### Data on crystals of four elements: effective hole mass and band gap

Calculated with PBE+D3(BJ) in CP2K 2026.2, the effective hole mass and band gap of 12 crystals of four elements are set out below. The geometries were taken from an earlier relaxation with PBEsol. The mean atomic mass is not a calculated result but follows from the formula.

| crystal | hole mass (mₑ) | band gap (eV) | mean atomic mass (u) |
|---|---|---|---|
| Li4TeSeO8 (Amm2) | 2.44 | 2.715 | 25.88 |
| CsKH2F4 (I422) | 2.96 | 6.601 | 31.25 |
| Al2GaInO6 (Cm) | 3.57 | 2.838 | 33.45 |
| ZnSiCS (R3m) | 0.49 | 0.901 | 34.38 |
| Al4GaAs2P3 (P1) | 0.28 | 1.590 | 42.04 |
| MgZn3CdS5 (R3m) | 0.54 | 1.712 | 49.32 |
| Mg2Cd2HgS5 (R3m) | 0.36 | 0.949 | 63.43 |
| Zn2Cd4Se3S3 (Pc) | 0.26 | 0.898 | 76.12 |
| K2Ge2I3Br3 (Cm) | 0.08 | 0.636 | 84.39 |
| Cs3La2LuS6 (C2/m) | 0.64 | 2.306 | 86.99 |
| Zn2CdTeSe2 (P3m1) | 0.19 | 0.588 | 88.12 |
| Tl2Ge2I3Br3 (Cm) | 0.07 | 0.596 | 117.44 |

The values of effective hole mass span the interval between Tl2Ge2I3Br3, with 0.07 mₑ, and Al2GaInO6, with 3.57 mₑ. Crystals with a larger band gap tend to have a larger effective hole mass as well. Compare Al4GaAs2P3 with ZnSiCS: the band gap is 1.590 eV for Al4GaAs2P3 and 0.901 eV for ZnSiCS, so larger for Al4GaAs2P3, whereas the effective hole mass of Al4GaAs2P3, 0.28 mₑ, is smaller than that of ZnSiCS, 0.49 mₑ.